The maximum shift of a host atom, defect formation energy and outward shift of the neighbours of germanium vacancies

The table below collects the maximum shift of a host atom, defect formation energy and outward shift of the neighbours of 8 germanium vacancies, all of which were calculated with PET-OMat-S in UPET 0.3.1.

```
crystal   crystal structure                                      defect  max. shift of a host atom (Å)  defect formation energy (eV)  mean outward shift of neighbours (Å)
Si4Ge5Sn                R3m  Ge vacancy (site 4 of 5), cell of 29 atoms                          2.171                          2.52                                  -0.6
GaGeTe                    –         Ge vacancy, sheet, cell of 23 atoms                          1.325                          2.11                                  -0.5
SiGe6                  C2/m  Ge vacancy (site 1 of 6), cell of 41 atoms                          0.393                          2.66                                  -0.4
Si9Ge5                  R3m  Ge vacancy (site 3 of 5), cell of 41 atoms                          0.396                          2.22                                  -0.3
Si5Ge                  P3m1                Ge vacancy, cell of 23 atoms                          0.235                          3.41                                  -0.2
CeMn2Ge2             I4/mmm                Ge vacancy, cell of 24 atoms                          0.105                          2.93                                  -0.1
Si2GeO6                  C2                Ge vacancy, cell of 35 atoms                          0.208                         12.44                                   0.0
SiGeO4                 Cmmm                Ge vacancy, cell of 23 atoms                          0.122                         10.25                                   0.1
```

In most cases, a crystal whose defect formation energy is higher than that of another also has the larger outward shift of the neighbours of the two, though some pairs depart from this pattern. The Ge vacancy in Si4Ge5Sn runs against this tendency: its defect formation energy of 2.52 eV is higher than that of the Ge vacancy in GaGeTe (2.11 eV), yet its outward shift of the neighbours, -0.6 Å, is smaller than the -0.5 Å found for the Ge vacancy in GaGeTe. All defects are treated as neutral, with their energies given for the exchange of atoms with the pure elements.